Computed lattice parameter a and band gap for crystals of space group Pnnm

The following table gives calculated values of lattice parameter a and band gap for 9 crystals of space group Pnnm. The calculations were carried out in VASP at the rev-vdW-DF2 level. Unlike the other columns, the mean atomic mass was not calculated but derived from the formula of each crystal.

```
crystal,mean atomic mass (u),a (Å),band gap (eV)
CdF2,50.14,5.141,2.785
FeS2,39.99,4.431,0.840
WTeSe,130.14,5.890,0.826
FeSe2,71.26,4.795,0.308
MnS2,39.69,4.673,0.000
MnO2,28.98,4.304,0.000
FeTe2,103.68,5.244,0.000
CuCl2,44.82,3.823,0.000
CoTe2,104.71,5.327,0.000
```

A general tendency emerges from the data, in that a larger lattice parameter a is usually found in crystals with a higher mean atomic mass. One pair that departs from this trend is CuCl2 and MnS2. Although the mean atomic mass of CuCl2 is higher (44.82 u compared with 39.69 u), its lattice parameter a of 3.823 Å is smaller than the 4.673 Å found for MnS2. At the upper end of the lattice parameter a values stands WTeSe with 5.890 Å, and at the lower end stands CuCl2 with 3.823 Å. The series FeS2 4.431 Å, FeSe2 4.795 Å, FeTe2 5.244 Å differs only in one element, which moves down a group of the periodic table, and the lattice parameter a grows with every step. For the 3 crystals that contain tellurium, the mean lattice parameter a is 5.487 Å, and for all other crystals in the table it is 4.528 Å.